Calculated mean nearest-neighbour distance, energy above the bulk and minimum direct gap for sheets that contain bromine

Each row of the table is one of 8 sheets that contain bromine, and the columns give the mean nearest-neighbour distance, energy above the bulk and minimum direct gap. These numbers were not measured but calculated, with rev-vdW-DF2 in VASP 6.6.1.

<table>
<tr><th>crystal</th><th>form</th><th>mean nearest-neighbour distance (Å)</th><th>energy above the bulk (J/m²)</th><th>minimum direct gap (eV)</th></tr>
<tr><td>AuBr</td><td>3 layers</td><td>2.50</td><td>0.25</td><td>1.5</td></tr>
<tr><td>Bi2BrClO2</td><td>2 layers</td><td>2.60</td><td>0.34</td><td>2.8</td></tr>
<tr><td>ZrPbBr6</td><td>3 layers</td><td>2.69</td><td>0.17</td><td>2.6</td></tr>
<tr><td>Ag2IBr</td><td>single layer</td><td>2.79</td><td>0.23</td><td>1.6</td></tr>
<tr><td>CdBr2</td><td>3 layers</td><td>2.80</td><td>0.20</td><td>2.8</td></tr>
<tr><td>GeIBr</td><td>single layer</td><td>2.90</td><td>0.22</td><td>2.7</td></tr>
<tr><td>PbBr2</td><td>3 layers</td><td>3.05</td><td>0.16</td><td>2.6</td></tr>
<tr><td>La2GeBr2</td><td>2 layers</td><td>3.07</td><td>0.19</td><td>0.4</td></tr>
</table>

The energy above the bulk and the minimum direct gap show no clear connection in these results.